## Crystals of space group P3m1: effective electron mass, minimum direct gap and mean nearest-neighbour distance

The table below lists the effective electron mass, minimum direct gap and mean nearest-neighbour distance of 12 crystals of space group P3m1, all calculated with r2SCAN in VASP.

| crystal | electron mass (mₑ) | minimum direct gap (eV) | mean nearest-neighbour distance (Å) |
|---|---|---|---|
| Pb4Te2SeS | 1.025 | 1.23 | 2.97 |
| Ca3SiS | 0.530 | 1.08 | 2.89 |
| AlGa5Sb6 | 0.032 | 0.48 | 2.66 |
| Cd4Pb2Se3S3 | 0.342 | 1.67 | 2.64 |
| MgZn3Te2S2 | 0.182 | 1.02 | 2.47 |
| CaZnHgS3 | 0.160 | 1.17 | 2.47 |
| Al3Ga3AsP5 | 0.317 | 1.84 | 2.37 |
| ZrHfSnO6 | 0.759 | 3.64 | 2.18 |
| ZrHfGeO6 | 1.255 | 2.77 | 2.09 |
| ZrHfSiO6 | 1.559 | 2.89 | 1.98 |
| MgInBiH6 | 0.502 | 1.22 | 1.87 |
| YAlBN3 | 0.263 | 2.36 | 1.79 |

The minimum direct gap is largest for ZrHfSnO6 (3.64 eV) and smallest for AlGa5Sb6 (0.48 eV). Taken across the table, the crystals with the larger effective electron mass mostly show the larger minimum direct gap too. Ca3SiS goes against this: its effective electron mass is larger than that of YAlBN3 (0.530 mₑ against 0.263 mₑ), yet its minimum direct gap is smaller (1.08 eV against 2.36 eV). Another pair that goes against the trend is Pb4Te2SeS and Al3Ga3AsP5. The effective electron mass of Pb4Te2SeS is larger (1.025 mₑ vs 0.317 mₑ), but its minimum direct gap of 1.23 eV is smaller than the 1.84 eV of Al3Ga3AsP5. Splitting the table, the 3 crystals that contain zirconium average 3.10 eV in minimum direct gap, and the rest average 1.34 eV. In the series ZrHfSiO6 2.89 eV, ZrHfGeO6 2.77 eV, ZrHfSnO6 3.64 eV, only one element is swapped for the next one down its group, and the minimum direct gap does not move in one direction all the way.

It should be kept in mind that calculations of this sort leave open whether all these crystals can be made, and that some are only hypothetical.